Point defects in crystals that contain silicon: gap between filled and empty levels and defect formation energy

The data set contains 11 point defects in crystals that contain silicon. For each, the gap between filled and empty levels and defect formation energy were calculated with PBE, using VASP 6.6.1.

```
crystal     crystal structure                                               defect  gap between filled and empty levels (eV)  defect formation energy (eV)
SiGeO4                   Cmmm                         Ge vacancy, cell of 23 atoms                                     0.000                          10.1
Si3N4                   I-43d                   Si-on-N antisite, cell of 28 atoms                                     0.379                           5.7
Ba6SiGeO10              I-42m           O vacancy (next to 1 Si), cell of 35 atoms                                     2.143                           5.7
TiSiO4                   Pnc2  O vacancy (next to 1 Si and 2 Ti), cell of 23 atoms                                     0.715                           5.5
SiGeSn2O8                Cmmm  O vacancy (next to 1 Si and 2 Sn), cell of 23 atoms                                     1.337                           3.4
SiGe3                    C2/m                    Si interstitial, cell of 33 atoms                                     0.000                           3.1
Mg2SiGeO6                  R3                  Ge-on-Si antisite, cell of 40 atoms                                     4.332                           3.0
SiGe5                    Imm2                     H interstitial, cell of 31 atoms                                     0.000                           1.3
Si4Ge                    C2/m    Ge-on-Si antisite (site 1 of 4), cell of 30 atoms                                     0.702                           0.0
Si2Ge3Sn                 P3m1    Si-on-Sn antisite (site 1 of 2), cell of 36 atoms                                     0.030                          -0.3
W2MoSi6                  C222                   Mo-on-W antisite, cell of 36 atoms                                     0.000                          -0.6
```

Within the present data, the gap between filled and empty levels gives little indication of the defect formation energy. Averaged over the 5 crystals that contain oxygen, the defect formation energy is 5.5 eV, while the remaining crystals average 1.5 eV.